### Calculated density, mean nearest-neighbour distance and formation energy of crystals that contain tellurium

This table collects PET-OMAD-S results for the density, mean nearest-neighbour distance and formation energy of 11 crystals that contain tellurium. I performed the calculations with UPET. Note on the mass column: these values follow from the formulas and were not computed.

| crystal | structure | density (g/cm³) | mean nearest-neighbour distance (Å) | formation energy (eV/atom) | mean atomic mass (u) |
|---|---|---|---|---|---|
| Ba4Te3S | Pm-3m | 5.055 | 3.41 | −1.7858 | 120.5 |
| MgGaTe2I | P2/m | 5.143 | 2.80 | −0.3843 | 95.2 |
| Zn3CdTe4 | Pm-3m | 7.119 | 2.88 | −0.1693 | 102.4 |
| Al3GaTe4 | I-42m | 5.279 | 2.81 | −0.1211 | 82.6 |
| MgIn4CdTe8 | F-43m | 5.905 | 2.85 | −0.3143 | 115.5 |
| ZnHg2PbTe4 | R3m | 6.976 | 2.79 | −0.1709 | 148.0 |
| AlGaHgTe4 | I-4 | 6.085 | 2.66 | −0.2946 | 115.4 |
| BiSbTe2S | Cm | 6.871 | 2.89 | −0.2108 | 123.6 |
| Zn2Hg4Te3SeS2 | Pm | 7.208 | 2.54 | −0.2599 | 121.6 |
| AuBiTe2 | P3m1 | 7.673 | 2.84 | 0.0808 | 165.3 |
| Mg2ZnCdTe4 | Cm | 4.754 | 2.71 | −0.5970 | 92.1 |

At the upper end of the formation energy values lies AuBiTe2 with 0.0808 eV/atom. At the lower end lies Ba4Te3S with −1.7858 eV/atom. As a rule, though not without exceptions, the crystals with a higher density are also those whose formation energy is higher. An exception is found for Zn2Hg4Te3SeS2 and Al3GaTe4: the density of Zn2Hg4Te3SeS2 is higher (7.208 g/cm³ against 5.279 g/cm³), yet its formation energy is lower (−0.2599 eV/atom against −0.1211 eV/atom).